### Point defects in crystals that contain carbon, calculated maximum shift of a host atom, defect formation energy and outward shift of the neighbours

Below are calculated values of the maximum shift of a host atom, defect formation energy and outward shift of the neighbours for 9 point defects in crystals that contain carbon. The method throughout was PBEsol, run in VASP 6.6.1.

| crystal | crystal structure | defect | max. shift of a host atom (Å) | defect formation energy (eV) | mean outward shift of neighbours (Å) |
|---|---|---|---|---|---|
| Zr4TiC5 | C2/m | C vacancy (next to 2 Ti and 4 Zr), cell of 29 atoms | 0.152 | 0.8 | 0.10 |
| ZrTa2C3 | Immm | Zr vacancy, cell of 29 atoms | 0.108 | 5.9 | 0.02 |
| TiMoCN | P3m1 | Mo vacancy (next to 3 C and 3 N), cell of 31 atoms | 0.229 | 5.3 | 0.12 |
| MoSiC2 | R3m | Si vacancy, cell of 27 atoms | 0.307 | 4.0 | 0.28 |
| HfTaCN | R3m | N vacancy, cell of 27 atoms | 0.053 | 2.6 | 0.04 |
| Si4SnC5 | P3m1 | C vacancy (site 2 of 5), cell of 39 atoms | 0.170 | 3.7 | 0.01 |
| Ta6CN2 | P312 | C-on-N antisite (site 1 of 2), cell of 27 atoms | 0.015 | 1.3 | 0.00 |
| Ta6C2N | P312 | C vacancy (site 2 of 2), cell of 26 atoms | 0.032 | 2.5 | 0.01 |
| TiTa3C4 | Cmmm | Ta vacancy (site 1 of 2), cell of 31 atoms | 0.128 | 5.3 | 0.04 |

Taken across the table, the crystals with the larger maximum shift of a host atom mostly show the larger outward shift of the neighbours too. Compare the C vacancy in Si4SnC5 and the N vacancy in HfTaCN. Although the C vacancy in Si4SnC5 has the larger maximum shift of a host atom (0.170 Å, with 0.053 Å for the N vacancy in HfTaCN), its outward shift of the neighbours is smaller, at 0.01 Å against 0.04 Å. Of the crystals listed, 5 contain tantalum. Their mean outward shift of the neighbours is 0.02 Å, whilst the others come to 0.13 Å.

The energies listed are for neutral defects, referenced to the pure elements for the atoms added or removed.